The table below lists the density of states near the Fermi level, volume per atom and phonon-limited resistivity at 300 K of 11 crystals that contain aluminium. I calculated all values with r2SCAN in the unnamed plane-wave code. Not all of these crystals are known to be makeable, and calculations of this kind cannot settle that. Some exist only on paper.

```
crystal	structure	DOS within 0.2 eV of the Fermi level (states/eV per atom)	volume per atom (Å³)	resistivity from phonons at 300 K (μΩ cm)
Ti3Al	Pmmn	0.82	16.6	76.0
Zr3Al	Cu3Au type	0.71	20.9	36.4
TiAlMoC	P6_3mc	0.43	13.4	27.0
TiAlCu2	P4mm	0.58	13.6	21.3
TiAl5Ir	P4/mmm	0.40	16.1	19.1
ZrHf3Al2C2	P3m1	0.29	16.8	17.4
Al3NiPtRh	P4mm	0.35	13.1	12.8
TiAl5Co	P4/mmm	0.35	15.1	11.1
Al2Ir	P4/mmm	0.27	16.9	8.0
Al3NiCu2	P4/mmm	0.21	12.5	7.0
AlGaCo2	Heusler	0.49	11.4	4.9
```

The highest phonon-limited resistivity at 300 K in the table belongs to Ti3Al, at 76.0 μΩ cm, and the lowest to AlGaCo2, at 4.9 μΩ cm. On the whole, the density of states near the Fermi level is higher where the phonon-limited resistivity at 300 K is higher, though not in every case. Compare ZrHf3Al2C2 with AlGaCo2. Although ZrHf3Al2C2 has the higher phonon-limited resistivity at 300 K, 17.4 μΩ cm against 4.9 μΩ cm, its density of states near the Fermi level of 0.29 states/eV per atom is lower than that of AlGaCo2, 0.49 states/eV per atom.